Calculated density, formation energy and mean nearest-neighbour distance of crystals of space group P6_3/mmc that contain iridium

For a first look at crystals of space group P6_3/mmc that contain iridium, the table shows the density, formation energy and mean nearest-neighbour distance of 16 of them, as calculated with PET-OMat-S in UPET. One column is different from the rest: the mean atomic mass follows from the formula and is not a calculated result.

| crystal | density (g/cm³) | formation energy (eV/atom) | mean nearest-neighbour distance (Å) | mean atomic mass (u) |
|---|---|---|---|---|
| Ir3W | 21.48 | -0.376 | 2.7266 | 190 |
| Ir3Mo | 19.13 | -0.365 | 2.7195 | 168 |
| ZrIr3 | 17.53 | -0.704 | 2.7778 | 167 |
| GaIr3 | 18.34 | -0.036 | 2.7173 | 162 |
| La2Ir2I | 8.88 | -1.049 | 2.9853 | 158 |
| LaIr3SiGe | 12.87 | -0.791 | 2.6290 | 136 |
| CeIrAs | 10.97 | -1.013 | 2.7004 | 136 |
| SrIrAs | 8.22 | -0.679 | 2.7407 | 118 |
| Ir5B4 | 16.38 | -0.170 | 2.1520 | 112 |
| NiIrGe | 13.12 | -0.128 | 2.5095 | 108 |
| Ir2CS | 13.43 | 0.690 | 2.2747 | 107 |
| NiIrSi | 12.52 | -0.448 | 2.4091 | 93 |
| Co3Ir | 12.99 | 0.019 | 2.5182 | 92 |
| Mn3Ir | 12.82 | -0.209 | 2.4692 | 89 |
| Nb2Al3Ir | 8.06 | -0.609 | 2.6219 | 76 |
| Al3Ir | 7.25 | -0.680 | 2.5301 | 68 |

As a general tendency, the mean atomic mass is higher where the mean nearest-neighbour distance is larger. The trend is not followed by Nb2Al3Ir and Ir5B4. The mean nearest-neighbour distance of Nb2Al3Ir is larger (2.6219 Å, against 2.1520 Å for Ir5B4), while the mean atomic mass of Nb2Al3Ir, at 76 u, is lower than the 112 u of Ir5B4.